For 15 crystals that contain manganese, the table gives the band gap on the k-point mesh and maximum atomic spin moment as calculated with r2SCAN in VASP. The structures entering these calculations are those obtained earlier by relaxation with PBE+U. A gap below 0.1 eV counts as zero. Unlike the other columns, the mean atomic mass is taken from the formula, not from the calculations.

| crystal | gap on the k-point mesh (eV) | max. spin moment of an atom (μB) | mean atomic mass (u) |
|---|---|---|---|
| Rb2Mn3PdO6 (R3m) | 0.0 | 3.50 | 44.85 |
| Ca2MnRuO6 (P2_1/c) | 0.0 | 3.54 | 33.22 |
| RbMnSn3O8 (Cm) | 0.0 | 3.79 | 48.04 |
| KMnAg2O3 (Pnma) | 0.0 | 3.79 | 51.11 |
| LiMnOF2 (C2/c) | 0.7 | 3.84 | 23.17 |
| La4MnFe3O12 (P-1) | 0.1 | 4.01 | 48.51 |
| Lu2Mn2BiO7 (Cmc2_1) | 0.0 | 4.13 | 65.07 |
| Li14MnCoO9 (P3) | 2.2 | 4.31 | 14.20 |
| Lu2MnO4 (P4/ncc) | 0.5 | 4.32 | 66.98 |
| NaMn5O8 (Pmna) | 0.0 | 4.39 | 30.41 |
| VMnHgO4 (Cmcm) | 0.2 | 4.51 | 52.92 |
| MnSeO4 (Pnma) | 1.5 | 4.56 | 32.98 |
| HfMn3B2O8 (Pmc2_1) | 2.4 | 4.58 | 35.21 |
| MnCoP2O7 (C2) | 1.9 | 4.59 | 26.16 |
| RbK2Mn3F9 (P6_3/mmc) | 3.4 | 4.59 | 33.30 |

On the whole, a larger maximum atomic spin moment goes with a larger band gap on the k-point mesh. NaMn5O8 and LiMnOF2 go against this tendency: NaMn5O8 has the larger maximum atomic spin moment of the two (4.39 μB against 3.84 μB), yet its band gap on the k-point mesh, 0.0 eV, is smaller than that of LiMnOF2, 0.7 eV.

Likewise, VMnHgO4 has the larger maximum atomic spin moment when compared with Li14MnCoO9 (4.51 μB against 4.31 μB), but the band gap on the k-point mesh of VMnHgO4, 0.2 eV, is smaller than that of Li14MnCoO9, 2.2 eV. MnSeO4 and RbK2Mn3F9 have nearly the same maximum atomic spin moment, 4.56 μB and 4.59 μB, but clearly different band gap on the k-point mesh: 1.5 eV against 3.4 eV.